**Change in volume per atom and substitution energy in a set of point defects in crystals that contain oxygen**

Listed here are 9 point defects in crystals that contain oxygen with their change in volume per atom and substitution energy, calculated at the rVV10 level using the unnamed code.

```
crystal     crystal structure                      defect  change in volume (%)  substitution energy (eV)
CuSn3O4                  P4mm  Al-doped, cell of 32 atoms                   2.4                     -3.91
PdN2O6                 P2_1/c  Ge-doped, cell of 36 atoms                   4.3                     -1.43
AgNO2                    Imm2   C-doped, cell of 32 atoms                  -0.2                     -1.31
MgZn2Hg3O6               P3m1  Mn-doped, cell of 36 atoms                   0.1                     -0.56
TaWO4                   P-6m2   V-doped, cell of 24 atoms                  -1.8                     -0.03
CoH2O2                   C2/m  Ag-doped, cell of 30 atoms                   4.0                      1.20
HgO                      Pnma   N-doped, cell of 32 atoms                   0.3                      3.62
CrO3                     Ama2   N-doped, cell of 32 atoms                   0.8                      4.39
MoO3                   P2_1/m   P-doped, cell of 32 atoms                   7.8                      4.73
```

P-doped MoO3 has the largest change in volume per atom in the table, at 7.8 %, while V-doped TaWO4 has the smallest, at -1.8 %. In this table, the change in volume per atom and the substitution energy show no clear relation to each other. I treat the defects as neutral and give their energies for exchange of atoms with the pure elements.